Data brief: densities of states near the Fermi level of crystals of two elements

Calculated values of densities of states near the Fermi level are given for 14 crystals of two elements. The calculations used AM05 in ABINIT. Structures come from an earlier relaxation with r2SCAN. Mean atomic masses are taken from the formulae, not from the calculations.

```
crystal              DOS within 0.2 eV of the Fermi level (states/eV per atom)  mean atomic mass (u)
IrW (Cmmm)                                                               0.725                 188.0
Pt3Sn (Cu3Au type)                                                       0.311                 176.0
CdPt3 (Cu3Au type)                                                       1.009                 174.4
NbW (Cmmm)                                                               0.669                 138.4
IrRu5 (R32)                                                              0.839                 116.3
GeSn (zinc blende)                                                       0.042                  95.7
RuAs (NiAs type)                                                         0.713                  88.0
Cr3Pt (Pm-3n)                                                            1.500                  87.8
Cr3Pt (P6_3/mmc)                                                         1.052                  87.8
LuAl2 (cubic Laves)                                                      0.610                  76.3
SiSn (I-4m2)                                                             0.412                  73.4
ZnSe (rock salt)                                                         0.360                  72.2
KS (P6_3/mmc)                                                            3.396                  35.6
ScAl2 (cubic Laves)                                                      0.632                  33.0
```

The highest density of states near the Fermi level belongs to KS and the lowest density of states near the Fermi level to GeSn. In this table the density of states near the Fermi level and the mean atomic mass show no clear relation.